Table of lattice thermal conductivity at 300 K, maximum zone-centre phonon frequency without LO shift and mean nearest-neighbour distance for crystals of three elements

We ran r2SCAN calculations in the unnamed plane-wave code for 8 crystals of three elements and report their lattice thermal conductivity at 300 K, maximum zone-centre phonon frequency without LO shift and mean nearest-neighbour distance in the following table.

```
crystal   structure  lattice thermal conductivity at 300 K (W/(m K))  max. phonon at Γ, no LO shift (cm⁻¹)  mean nearest-neighbour distance (Å)
InCuTe2       I-42d                                                8                                   170                               2.6455
Zn2CdSe3       Imm2                                                8                                   216                               2.4835
Ag2GeTe3     Cmc2_1                                                1                                   232                               2.6523
Zn2TeS          R3m                                               10                                   296                               2.4152
SiGePb         C2/m                                               13                                   411                               2.5018
BeHg2S3        Imm2                                                1                                   535                               2.2603
Al6AsN5        P31m                                               51                                   725                               1.9372
VZn2N3       Cmc2_1                                               26                                   835                               1.8643
```

In most cases, the crystal with the higher maximum zone-centre phonon frequency without LO shift has the smaller mean nearest-neighbour distance. Compare Ag2GeTe3 and InCuTe2: Ag2GeTe3 has a higher maximum zone-centre phonon frequency without LO shift, 232 cm⁻¹ against 170 cm⁻¹, and still its mean nearest-neighbour distance of 2.6523 Å is larger than the 2.6455 Å of InCuTe2. Of all entries, Ag2GeTe3 has the largest mean nearest-neighbour distance (2.6523 Å), while VZn2N3 has the smallest (1.8643 Å).